Using MACE 0.3.16 with MACE-MPA-0+D3(BJ), the defect formation energy and maximum shift of a host atom were calculated for 17 hydrogen interstitials, and the table below gives the values.

```
crystal	crystal structure	defect	defect formation energy (eV)	max. shift of a host atom (Å)
Zr3GeO8	Cmmm	H interstitial, cell of 25 atoms	-0.68	0.30
MgGeN2	R-3m	H interstitial, cell of 29 atoms	1.31	0.30
In2AsP	R3m	H interstitial, cell of 29 atoms	0.97	0.75
NaS	P-62m	H interstitial, cell of 37 atoms	0.06	0.69
SiGeSn2O8	Cmmm	H interstitial, cell of 25 atoms	0.13	0.28
ScAl2GaN4	Pm	H interstitial, +3% biaxial strain in the (010) plane, cell of 33 atoms	0.62	0.20
Hf3Se2S4	P-3m1	H interstitial, cell of 37 atoms	0.35	0.08
Al5InSb6	C222	H interstitial, cell of 25 atoms	0.83	0.62
Sb4Te5Se	C2/m	H interstitial, cell of 31 atoms	0.74	0.18
MgNb2S4	Pnnm	H interstitial, cell of 29 atoms	-0.31	0.04
WMoSe4	P-3m1	H interstitial, cell of 37 atoms	0.55	0.04
HfS2	CdI2 type	H interstitial, cell of 28 atoms	0.26	0.12
LaTaO4	Cmc2_1	H interstitial, cell of 25 atoms	0.72	0.66
CaS	I4/mmm	H interstitial, −1.5% biaxial strain in the (001) plane, cell of 33 atoms	1.41	0.19
SiO2	Pnnm	H interstitial, +0.8% biaxial strain in the (100) plane, cell of 25 atoms	1.64	0.15
HfSe2	CdI2 type	H interstitial, +0.8% biaxial strain in the (0001) plane, cell of 28 atoms	0.57	0.14
CsAgO	I4/mmm	H interstitial, cell of 37 atoms	-0.14	0.32
```

As far as this table shows, the maximum shift of a host atom cannot be told from the defect formation energy. The H interstitial in SiO2 has the highest defect formation energy in the table, 1.64 eV, and the H interstitial in Zr3GeO8 the lowest defect formation energy, −0.68 eV. The defects are neutral, and their energies are for atoms exchanged with the pure elements.